Table of ionisation energy and band gap for films with (001) faces

Calculations with HSE06 in VASP 6.6.1 gave the ionisation energy and band gap of 12 films with (001) faces, which are collected in this table. All crystals were taken in structures that had already been relaxed with r2SCAN.

```json
[
  {"crystal": "PbS(001)", "crystal structure": "rock salt", "film": "14.9 Å", "ionisation energy (eV)": 4.649, "band gap (eV)": 1.366},
  {"crystal": "Cd3Se2S(001)", "crystal structure": "Immm", "film": "11.8 Å", "ionisation energy (eV)": 5.493, "band gap (eV)": 0.549},
  {"crystal": "PbSe(001)", "crystal structure": "rock salt", "film": "12.4 Å", "ionisation energy (eV)": 4.799, "band gap (eV)": 1.544},
  {"crystal": "PtSbAs(001)", "crystal structure": "P2_13", "film": "6.2 Å", "ionisation energy (eV)": 5.149, "band gap (eV)": 0.634},
  {"crystal": "CdSb(001)", "crystal structure": "Pbca", "film": "8.5 Å", "ionisation energy (eV)": 4.939, "band gap (eV)": 1.353},
  {"crystal": "Rb2CuBr2Cl2(001)", "crystal structure": "Cmce", "film": "10.7 Å", "ionisation energy (eV)": 7.180, "band gap (eV)": 2.217},
  {"crystal": "YWN3(001)", "crystal structure": "C2/c", "film": "8.7 Å", "ionisation energy (eV)": 6.166, "band gap (eV)": 2.570},
  {"crystal": "InAs(001)", "crystal structure": "Pa-3", "film": "11.1 Å", "ionisation energy (eV)": 5.107, "band gap (eV)": 0.867},
  {"crystal": "ThGeO4(001)", "crystal structure": "I4_1/a", "film": "5.7 Å", "ionisation energy (eV)": 7.696, "band gap (eV)": 5.370},
  {"crystal": "CaC2(001)", "crystal structure": "I4/mmm", "film": "12.7 Å", "ionisation energy (eV)": 6.980, "band gap (eV)": 2.986},
  {"crystal": "RuS2(001)", "crystal structure": "Pa-3", "film": "11.2 Å", "ionisation energy (eV)": 5.737, "band gap (eV)": 1.932},
  {"crystal": "KTcO4(001)", "crystal structure": "I4_1/a", "film": "12.6 Å", "ionisation energy (eV)": 8.734, "band gap (eV)": 4.778}
]
```

Crystals with a larger band gap mostly had a higher ionisation energy as well. One counterexample was PbS(001), whose band gap of 1.366 eV was larger than that of Cd3Se2S(001), at 0.549 eV. Its ionisation energy, 4.649 eV, was nevertheless lower than the 5.493 eV found for Cd3Se2S(001).

A further exception was found for PbSe(001) and PtSbAs(001): PbSe(001) had the larger band gap (1.544 eV against 0.634 eV), yet its ionisation energy was lower than that of PtSbAs(001) (4.799 eV against 5.149 eV). The calculated ionisation energy was highest for KTcO4(001) (8.734 eV) and lowest for PbS(001) (4.649 eV).